Below are 9 point defects in crystals that contain chlorine with their defect formation energy and maximum shift of a host atom. I computed every value in the unnamed plane-wave code at the r2SCAN level.

```
crystal      crystal structure                                                               defect  defect formation energy (eV)  max. shift of a host atom (Å)
Na3Ag2Cl5                 Immm                                    Na interstitial, cell of 31 atoms                           0.0                          3.461
Li5BrCl4                I4/mmm                    Br-on-Cl antisite (site 2 of 2), cell of 50 atoms                           0.6                          0.096
KClO3                      R3m                                          O vacancy, cell of 44 atoms                           1.1                          0.247
LaBi2ClO4               P4/mmm                                     O interstitial, cell of 33 atoms                           1.7                          0.193
Rb2WCl6                  Fm-3m                                     W interstitial, cell of 37 atoms                           3.6                          1.077
ThCs2Cl6                 P-3m1                                         Cl vacancy, cell of 26 atoms                           4.6                          0.236
K2PtCl4                 P4/mmm                                          K vacancy, cell of 27 atoms                           4.6                          0.152
KCl                       Immm  Cl vacancy, −1% biaxial strain in the (110) plane, cell of 31 atoms                           4.9                          0.018
Rb2SnBr3Cl3               Fmm2                                         Sn vacancy, cell of 35 atoms                           5.9                          2.023
```

Across this table, the defect formation energy shows no clear dependence on the maximum shift of a host atom. The mean maximum shift of a host atom comes to 0.139 Å over the 3 crystals that contain potassium, and to 1.181 Å over all others. In this table the Na interstitial in Na3Ag2Cl5 reaches the largest maximum shift of a host atom, 3.461 Å, while the Cl vacancy in KCl has the smallest maximum shift of a host atom, 0.018 Å. The defects are neutral, and their energies are for atoms exchanged with the pure elements.